### Table of Fermi velocity and degree of spin polarisation near the Fermi level for crystals of the Cu3Au type

Here are Fermi velocity and degree of spin polarisation near the Fermi level for 13 crystals of the Cu3Au type. The calculations used WC and were carried out in FLEUR. The input structures had been relaxed with PBEsol. The mean atomic mass is derived from the formula, not from the calculations.

```
crystal  mean atomic mass (u)  mean Fermi velocity (×10⁵ m/s)  degree of spin polarisation (%)
Fe3Pd                      68                             3.2                            63.76
GaNi3                      61                             2.4                            41.19
MnZn3                      63                             4.7                            10.59
Co3Pd                      71                             3.2                            72.89
GdPt3                     186                             4.2                             2.70
MnNi3                      58                             2.4                            14.21
PrPt3                     182                             1.1                            84.76
GdRu3                     115                             4.0                            26.54
Ni3Au                      93                             2.2                            76.81
MnPd3                      94                             3.3                             4.55
MnPt3                     160                             4.1                            29.51
Fe3Ge                      60                             2.3                            62.12
GdIr3                     183                             4.3                            13.32
```

Where the degree of spin polarisation near the Fermi level is higher, the Fermi velocity is usually lower. Compare Fe3Pd with GaNi3. The degree of spin polarisation near the Fermi level of Fe3Pd, 63.76 %, is higher than the 41.19 % of GaNi3. The Fermi velocity of Fe3Pd, 3.2 ×10⁵ m/s, is higher than the 2.4 ×10⁵ m/s of GaNi3. This goes against the tendency. The degree of spin polarisation near the Fermi level ranges from 2.70 % for GdPt3 to 84.76 % for PrPt3.